# Table of density and lattice parameter a for crystals of space group Pmm2 that contain selenium

The table lists the density and lattice parameter a of 6 crystals of space group Pmm2 that contain selenium, calculated with SevenNet-l3i5 in SevenNet.

| crystal | density (g/cm³) | a (Å) |
|---|---|---|
| Na2Mg2SeC | 2.3 | 4.11 |
| ZnCdSeS | 4.8 | 4.06 |
| CsBiTeSe | 4.3 | 4.88 |
| CdHgTeSe | 6.4 | 4.56 |
| Be2Cd2TeSe3 | 5.1 | 3.95 |
| CsGaSeO | 4.7 | 3.38 |

Across these crystals, the density gives no clear guide to the lattice parameter a. Averaged over the 3 crystals that contain tellurium, the lattice parameter a is 4.46 Å, against 3.85 Å for the rest. Of the crystals listed, CsBiTeSe has the largest lattice parameter a, at 4.88 Å, and CsGaSeO the smallest, at 3.38 Å. Some of these crystals exist only on paper, and calculations of this kind do not show which of them can be made.